## Results for crystals of space group P3m1 that contain silicon: density, lattice parameter c and Fermi velocity

Listed below are the density, lattice parameter c and Fermi velocity of 8 crystals of space group P3m1 that contain silicon. The numbers come from calculations with LDA as the method and SIESTA 5.4.2 as the code.

```
crystal,density (g/cm³),c (Å),mean Fermi velocity (×10⁵ m/s)
HfMoSi,9.895,5.485,4.614
HfWSi,12.726,5.577,3.866
SiSbI,5.581,5.995,6.087
HfNbSi,9.181,5.543,4.677
SiGeSn2,5.124,7.117,4.509
SiSbBr,5.012,5.694,4.915
ZnSiSb2,5.149,6.961,4.146
SiSbCl,4.270,5.416,4.453
```

For this set of crystals, knowing the density says little about the Fermi velocity. For SiSbCl 4.453 ×10⁵ m/s, SiSbBr 4.915 ×10⁵ m/s, SiSbI 6.087 ×10⁵ m/s, each step down the group brings an increase in Fermi velocity. In the Fermi velocity column, the top value is found for SiSbI and the bottom value for HfWSi, 6.087 ×10⁵ m/s and 3.866 ×10⁵ m/s respectively.